For 11 crystals that contain gold, the density and mean nearest-neighbour distance were calculated with PBE using Quantum ESPRESSO, and the results are collected in the following table. The mean atomic mass listed in the table is obtained from the formula, not from the calculations.

<table>
<tr><th>crystal</th><th>density (g/cm³)</th><th>mean nearest-neighbour distance (Å)</th><th>mean atomic mass (u)</th></tr>
<tr><td>ScTi2AuO6 (I-42m)</td><td>6.474</td><td>2.0526</td><td>43</td></tr>
<tr><td>CrAuO2 (R-3m)</td><td>9.479</td><td>2.0322</td><td>70</td></tr>
<tr><td>Mn2CuAuAs2 (P-4m2)</td><td>8.816</td><td>2.5774</td><td>87</td></tr>
<tr><td>Au2P3 (C2/m)</td><td>8.274</td><td>2.2833</td><td>97</td></tr>
<tr><td>Na2YAuI6 (Fm-3m)</td><td>4.194</td><td>3.2429</td><td>109</td></tr>
<tr><td>CsKNa2Au4 (Pmmm)</td><td>7.247</td><td>3.1853</td><td>126</td></tr>
<tr><td>AuPdSn2 (P-3m1)</td><td>10.196</td><td>2.7997</td><td>135</td></tr>
<tr><td>GaAg3Au3Sb (R3m)</td><td>12.110</td><td>2.8355</td><td>138</td></tr>
<tr><td>Fe2Au3 (I4/mmm)</td><td>14.806</td><td>2.7440</td><td>141</td></tr>
<tr><td>Au2Si (cubic Laves)</td><td>11.999</td><td>2.9013</td><td>141</td></tr>
<tr><td>ZnAu2 (cubic Laves)</td><td>13.107</td><td>2.8978</td><td>153</td></tr>
</table>

At 14.806 g/cm³, the density of Fe2Au3 is highest among these crystals, and at 4.194 g/cm³, that of Na2YAuI6 is lowest. On the whole, the mean atomic mass follows the density, with crystals of higher density mostly showing a higher mean atomic mass. The trend does not hold for every pair. For CrAuO2 the density is 9.479 g/cm³, higher than the 4.194 g/cm³ of Na2YAuI6, but the mean atomic mass of CrAuO2 is 70 u, which is lower than the 109 u found for Na2YAuI6. Why is Na2YAuI6 less dense than CrAuO2, when its atoms are heavier? The explanation lies in the volumes: each atom of Na2YAuI6 occupies 43.3 Å³, each atom of CrAuO2 only 12.3 Å³, and since density is mean atomic mass over volume per atom, this difference decides the outcome.